Crystals that contain aluminium and their calculated lattice thermal conductivity at 300 K, minimum optical phonon frequency and density

Calculations with PET-OMAD-S+D3(BJ) in UPET 0.3.1 give the lattice thermal conductivity at 300 K, minimum optical phonon frequency and density for the 8 crystals that contain aluminium in the table below. The mean atomic mass is not a result of the calculations. It follows directly from the formula of each crystal.

```
crystal           lattice thermal conductivity at 300 K (W/(m K))  min. optical phonon at Γ (cm⁻¹)  density (g/cm³)  mean atomic mass (u)
Sc2AlInN4 (C2/m)                                            10.57                            169.8             5.66                  36.0
AlInO3 (R3m)                                                30.23                            183.4             5.85                  38.0
GaAlSb2 (P-4m2)                                             30.67                             55.8             5.07                  85.1
Al2O3 (R-3c)                                                39.02                            311.6             4.01                  20.4
AlGa3P4 (R3m)                                               48.83                             59.2             3.80                  45.0
Ga3AlN4 (R3m)                                              122.22                            100.9             5.53                  36.5
AlGaIn4P6 (P3m1)                                            24.07                             34.1             4.46                  61.8
Ga3AlAs4 (R3m)                                              27.14                             45.4             5.04                  67.0
```

Of all the crystals in the table, Al2O3 has the highest minimum optical phonon frequency, 311.6 cm⁻¹, and AlGaIn4P6 the lowest, 34.1 cm⁻¹. In most of the table, the mean atomic mass falls as the minimum optical phonon frequency rises, so that a higher minimum optical phonon frequency tends to come with a lower mean atomic mass. GaAlSb2 and AlGaIn4P6 go against the tendency. Although the minimum optical phonon frequency of GaAlSb2 is higher (55.8 cm⁻¹ versus 34.1 cm⁻¹), its mean atomic mass is higher than that of AlGaIn4P6 (85.1 u versus 61.8 u). The 5 crystals that contain gallium have a mean minimum optical phonon frequency of 59.1 cm⁻¹, the others one of 221.6 cm⁻¹.